The table below lists the change in volume per atom and distance to the site's neighbours of 14 point defects in crystals that contain selenium, all calculated with PBE+D3(BJ) in GPAW.

```
crystal      crystal structure                                                              defect  change in volume (%)  mean distance to neighbours (Å)
HfSe2                CdI2 type                                                               25% P                 -6.64                            2.590
MgSe               zinc blende                                                             12.5% I                  4.46                            3.060
Hf2TiSe3S3                P3m1                                                            16.7% As                  0.09                            2.578
TaMoSe2S2                P-6m2                                          Sb-doped, cell of 24 atoms                  3.52                            2.684
ZrHf3Se8                  P2/m                                           V-doped, cell of 24 atoms                 -3.09                            2.562
GaSe                     P-6m2  Hg-doped, +1% biaxial strain in the (0001) plane, cell of 32 atoms                 -1.14                            2.629
SnSeS                     P3m1                                           P-doped, cell of 24 atoms                 -2.57                            2.618
Se                      P3_221                                                             5.56% P                 -3.07                            2.322
Hf5Se8S2                  P3m1                                                            12.5% Sb                  0.18                            3.016
Ga2In2TeSe3               P3m1                                                            16.7% Cl                 -1.36                            2.828
ZrTiSe2S2                 P3m1   I-doped, −3% biaxial strain in the (0001) plane, cell of 24 atoms                  2.01                            2.896
GaInTeSe                 P-6m2                                          Bi-doped, cell of 32 atoms                 -0.12                            2.927
Mo2TeSe2S                 P3m1                                                              25% Sb                  6.12                            2.949
LaCuBi2Se5                P3m1                                          Sb-doped, cell of 36 atoms                 -0.16                            2.993
```

MgSe with 12.5% I has the largest distance to the site's neighbours in the table (3.060 Å), and Se with 5.56% P has the smallest distance to the site's neighbours (2.322 Å). Going up in distance to the site's neighbours, the change in volume per atom mostly goes up as well: a larger distance to the site's neighbours tends to come with a larger change in volume per atom.

It doesn't hold for Sb-doped LaCuBi2Se5 and Sb-doped TaMoSe2S2. With 2.993 Å against 2.684 Å, Sb-doped LaCuBi2Se5 has the larger distance to the site's neighbours of the two, yet its change in volume per atom (-0.16 %) is smaller than that of Sb-doped TaMoSe2S2 (3.52 %). Bi-doped GaInTeSe and Mo2TeSe2S with 25% Sb have nearly the same distance to the site's neighbours (2.927 Å and 2.949 Å), but clearly different values of change in volume per atom: -0.12 % and 6.12 %.